**Substitution energy, change in volume per atom and distance to the site's neighbours across bromine-doped crystals**

The table below holds calculated values of substitution energy, change in volume per atom and distance to the site's neighbours for 8 bromine-doped crystals. All of them come from PBEsol runs in VASP.

| crystal | crystal structure | defect | substitution energy (eV) | change in volume (%) | mean distance to neighbours (Å) |
|---|---|---|---|---|---|
| MgSe2 | Pa-3 | Br-doped, cell of 24 atoms | 0.019 | 0.87 | 2.752 |
| Mg3TeSeS | Imm2 | Br-doped, cell of 30 atoms | 1.498 | 2.79 | 2.797 |
| Mg3Cu2As2Te | P4/mmm | Br-doped, cell of 32 atoms | -0.589 | -1.03 | 2.817 |
| MgCdSeS | R3m | Br-doped, cell of 28 atoms | 0.870 | 3.11 | 2.823 |
| Se | P3_121 | Br-doped, cell of 27 atoms | 0.459 | 1.98 | 2.832 |
| ZnCd4Te5 | R3m | Br-doped, cell of 30 atoms | 0.344 | 0.50 | 2.838 |
| TiSn3Se4S4 | Cm | Br-doped, cell of 24 atoms | -0.893 | 1.52 | 2.854 |
| SrCl2 | Pnnm | Br-doped, cell of 24 atoms | 0.400 | 1.18 | 3.006 |

The change in volume per atom peaks at 3.11 % for Br-doped MgCdSeS and bottoms out at -1.03 % for Br-doped Mg3Cu2As2Te. Crystals with a larger change in volume per atom mostly have a higher substitution energy as well. Br-doped TiSn3Se4S4 breaks the pattern relative to Br-doped ZnCd4Te5. Its change in volume per atom is larger (1.52 % against 0.50 %), and still its substitution energy is lower (-0.893 eV against 0.344 eV).

We treat the defects as neutral and take the pure elements as the source and sink of exchanged atoms.